**Log entry: effective hole mass, minimum direct gap and effective electron mass of crystals of space group P3m1**

The numbers in this table are calculated, not measured: effective hole mass, minimum direct gap and effective electron mass for 8 crystals of space group P3m1, from revPBE runs in FLEUR. All geometries had been relaxed with PBE before this step. The mean atomic mass doesn't depend on the calculations at all. It follows from the formula.

| crystal | mean atomic mass (u) | hole mass (mₑ) | minimum direct gap (eV) | electron mass (mₑ) |
|---|---|---|---|---|
| LuYO3 | 62.37 | 0.9 | 4.27 | 0.5 |
| Al3As2P | 43.63 | 0.3 | 2.10 | 0.3 |
| TiSiC2 | 24.99 | 0.7 | 1.39 | 0.9 |
| Ca2CdHgS4 | 65.17 | 0.4 | 0.97 | 0.2 |
| InAlN2 | 42.45 | 0.4 | 0.93 | 0.1 |
| CaGaGeH | 45.86 | 0.1 | 0.88 | 0.2 |
| Zn2CdHgS4 | 71.50 | 0.4 | 0.80 | 0.1 |
| Zn2TeSe | 84.33 | 0.2 | 0.55 | 0.1 |

There is a general tendency for a larger effective electron mass to come with a larger minimum direct gap. TiSiC2 and LuYO3 don't fit this. The effective electron mass of TiSiC2 is larger (0.9 mₑ vs. 0.5 mₑ), but its minimum direct gap of 1.39 eV is smaller than the 4.27 eV of LuYO3.